This page collects calculated Debye temperature and elastic constant C44 for 11 crystals that contain zinc. The calculations used LDA as implemented in SIESTA.

```
crystal                   elastic Debye temperature (K)  C44 (GPa)
TaZn3 (Cu3Au type)                                  413     129.75
TiZn2 (cubic Laves)                                 497      95.70
ZnCd2F6 (P-3m1)                                     316      54.83
ZnGeAs2 (I-42d)                                     317      50.75
KZnF3 (cubic perovskite)                            472      39.84
ZnCd3Te4 (P-43m)                                    171      21.71
Zn2TeSe (R3m)                                       238      21.31
ZnGaAu (half-Heusler)                               132      16.01
MgZnSe2 (P3m1)                                      238      14.63
ZnCdHgSe3 (P3m1)                                    164      10.48
Zn2AsBr (P3m1)                                      182       7.06
```

The elastic constant C44 and the Debye temperature tend to rise together: where the elastic constant C44 is higher, the Debye temperature is usually higher. Compare ZnGaAu and Zn2AsBr: the elastic constant C44 of ZnGaAu is higher (16.01 GPa against 7.06 GPa), while its Debye temperature of 132 K is lower than the 182 K of Zn2AsBr. Across the table the elastic constant C44 ranges from 7.06 GPa for Zn2AsBr to 129.75 GPa for TaZn3. Crystals that contain selenium (3 of them) average 15.47 GPa in elastic constant C44, compared with 51.96 GPa for the remaining entries.